## Computed density, volume per atom and effective electron mass for a set of crystals that contain magnesium

Calculated values (LDA, SIESTA 5.4.2) of the density, volume per atom and effective electron mass are tabulated for 13 crystals that contain magnesium.

| crystal | density (g/cm³) | volume per atom (Å³) | electron mass (mₑ) |
|---|---|---|---|
| MgZn2C3N6 (C2/m) | 3.70 | 10.279 | 0.79 |
| Mg2ZrHfO6 (R3) | 6.14 | 11.200 | 2.17 |
| MgGeO2 (Cm) | 4.66 | 11.489 | 0.92 |
| Mg2Al2Te2S3 (P-3m1) | 3.60 | 23.298 | 0.31 |
| Mg2SeS (P-4m2) | 2.75 | 24.101 | 0.23 |
| CaMg2CdS4 (Cm) | 2.80 | 24.395 | 0.24 |
| MgZnSi2Sb2As2 (C2) | 4.47 | 25.058 | 0.07 |
| Mg4AsBr3Cl2 (P-62m) | 3.17 | 25.289 | 0.27 |
| Mg2In2Te2S3 (P-3m1) | 4.59 | 25.297 | 0.27 |
| Mg5TeSe2S2 (R3m) | 3.04 | 25.706 | 0.20 |
| Mg4TeSe2S (Cm) | 3.25 | 26.534 | 0.19 |
| Mg5HgTe3S3 (P3m1) | 4.00 | 27.685 | 0.17 |
| Mg5Te4S (R3m) | 3.64 | 30.272 | 0.23 |

Of all entries, the effective electron mass is largest for Mg2ZrHfO6, at 2.17 mₑ, and smallest for MgZnSi2Sb2As2, at 0.07 mₑ. A tendency is seen for the volume per atom to be smaller in crystals whose effective electron mass is larger. An exception is Mg5Te4S: its effective electron mass is larger than that of MgZnSi2Sb2As2 (0.23 mₑ against 0.07 mₑ), yet its volume per atom is larger (30.272 Å³ against 25.058 Å³). Split by whether they contain sulfur, the crystals give mean effective electron masses of 0.23 mₑ (8 crystals) and 0.84 mₑ (the rest).